This table contains 12 crystals that contain lithium together with their shear modulus, bulk modulus and volume per atom, each calculated with SevenNet-l3i5+D3(BJ) as implemented in SevenNet 0.13.0.

```
crystal               shear modulus (GPa)  bulk modulus (GPa)  volume per atom (Å³)
Li3AgF4 (R-3m)                         21                74.7                   9.6
LiPbBO4 (I-4)                          30                70.7                  11.8
LiBiCl4 (C2/m)                          8                13.9                  25.5
Li4Ta3NbO12 (R3)                       65               122.2                  10.7
Na4Li2CdBr8 (I4/mmm)                   12                22.4                  25.4
Li2TaNbO6 (P4mm)                       59               130.5                  12.7
LiGaSe2 (I-42d)                        15                38.6                  22.8
LiGaSeS (I2_12_12_1)                   18                43.1                  21.0
Li2SbOF5 (P3_1)                        34                53.6                  10.9
LiAsO2 (R-3m)                          45               136.5                  10.3
LiTaO3 (R3c)                           73               128.1                  10.6
LiCdN (P2_1/c)                         21                59.4                  13.4
```

- Crystals with a higher bulk modulus tend to have a smaller volume per atom, although not without exception.
- An exception is Li2TaNbO6: its bulk modulus is higher than that of Li3AgF4 (130.5 GPa against 74.7 GPa), yet its volume per atom is larger (12.7 Å³ against 9.6 Å³).
- Of the crystals in the table, LiBiCl4 has the largest volume per atom (25.5 Å³) and Li3AgF4 the smallest volume per atom (9.6 Å³).